### Electron affinity and ionisation energy of films with (100) faces

We report electron affinity and ionisation energy of 16 films with (100) faces, all computed with r2SCAN using VASP. Structures were relaxed beforehand with PBE.

| crystal | crystal structure | film | electron affinity (eV) | ionisation energy (eV) |
|---|---|---|---|---|
| CuBiTeO(100) | P4/nmm | 4.1 Å | 3.803 | 3.85 |
| HfSiTe(100) | P4/nmm | 5.5 Å | 4.397 | 4.41 |
| BaFe2P2O8(100) | P-1 | 12.1 Å | 4.094 | 4.44 |
| SnPbSe2(100) | P4/nmm | 6.5 Å | 3.971 | 4.61 |
| YCrO3(100) | Pnma | 11.2 Å | 3.397 | 4.74 |
| AlGa2As2N(100) | I-4m2 | 7.6 Å | 4.839 | 4.90 |
| RuTeSe(100) | Pmn2_1 | 7.9 Å | 4.848 | 4.95 |
| Al2In3Sb3As2(100) | Imm2 | 4.4 Å | 3.839 | 5.13 |
| SiGe5(100) | Imm2 | 4.0 Å, H-capped | 2.971 | 5.16 |
| Mg4ZnS5(100) | C2/m | 21.2 Å | 3.476 | 5.20 |
| AgInTe2(100) | P-42_1m | 14.7 Å | 4.232 | 5.35 |
| Bi2Se3(100) | Pnma | 5.8 Å | 4.445 | 5.75 |
| SnSiO4(100) | C2 | 9.9 Å | 7.115 | 7.13 |
| ZrO2(100) | – | 7 Å, O at the surface | 3.806 | 7.78 |
| SnO2(100) | I-4 | 10.0 Å | 6.064 | 8.30 |
| SiO2(100) | rutile | 19.0 Å | 3.625 | 8.84 |

The ionisation energy ranges from 3.85 eV for CuBiTeO(100) to 8.84 eV for SiO2(100). No clear trend links the electron affinity to the ionisation energy for these crystals. The mean ionisation energy is 6.44 eV for the 7 crystals that contain oxygen and 5.05 eV for all others.